### Density and volume per atom across crystals of space group P4/nmm

Let's look at 10 crystals of space group P4/nmm. We use VASP with PBE to calculate their density and volume per atom, and the table sums them up. Unlike the other columns, the mean atomic mass follows from the formula rather than from the calculations.

| crystal | mean atomic mass (u) | density (g/cm³) | volume per atom (Å³) |
|---|---|---|---|
| NdHf | 161.37 | 9.51 | 28.2 |
| ZrSnI | 112.28 | 6.66 | 28.0 |
| CsLiIr | 110.69 | 6.49 | 28.3 |
| Dy2H | 108.67 | 8.03 | 22.5 |
| NbSb | 107.33 | 8.52 | 20.9 |
| BaZnSbF | 85.87 | 5.70 | 25.0 |
| Ga2As | 71.46 | 5.95 | 20.0 |
| LaNbF2 | 67.45 | 6.43 | 17.4 |
| Ga2AsP | 61.34 | 5.09 | 20.0 |
| ZrF | 55.11 | 5.91 | 15.5 |

If we scan the volume per atom column, CsLiIr comes out on top and ZrF ends up at the bottom. If we compare any two crystals, the one with the larger volume per atom most often has the higher mean atomic mass as well. Compare CsLiIr with NdHf. With 28.3 Å³ against 28.2 Å³, CsLiIr has the larger volume per atom, yet its mean atomic mass of 110.69 u comes out lower than the 161.37 u we find for NdHf. NdHf and ZrSnI have almost the same volume per atom, 28.2 Å³ and 28.0 Å³, but their mean atomic mass differs clearly: 161.37 u against 112.28 u.